Here are minimum optical phonon frequency and volume per atom for 13 crystals of space group Amm2. None of these are measured. They were calculated with PET-OMAD-S in UPET. The mean atomic mass does not depend on the method. It follows from the formula.

```
crystal,min. optical phonon at Γ (cm⁻¹),mean atomic mass (u),volume per atom (Å³)
PdB3P3,-39,33.11,15.79
In2Cu3Ag,-52,88.02,15.55
Zr2TiMoSi8,119,45.91,15.01
WMoO5,88,51.40,13.11
Zr2GaSb,67,93.48,20.48
SnPN3,-60,38.34,13.77
HfTiSi4,153,56.45,14.91
La2CdGe,44,115.72,28.28
La2CdPb,46,149.36,31.71
Zn3GaPt3Sn,29,121.23,15.33
YTaPb2O6,44,78.03,15.32
ZrSi3C4,137,27.94,11.81
Zr3HfSi8,136,56.40,16.20
```

There is no clear link between minimum optical phonon frequency and volume per atom in these data. 4 crystals here contain silicon. Their mean minimum optical phonon frequency is 136 cm⁻¹. For the others, it is 19 cm⁻¹. HfTiSi4 has the highest minimum optical phonon frequency, at 153 cm⁻¹. SnPN3 has the lowest, at −60 cm⁻¹.

Read the negative entries in this table as imaginary frequencies. An imaginary frequency means that the structure is not stable in this form.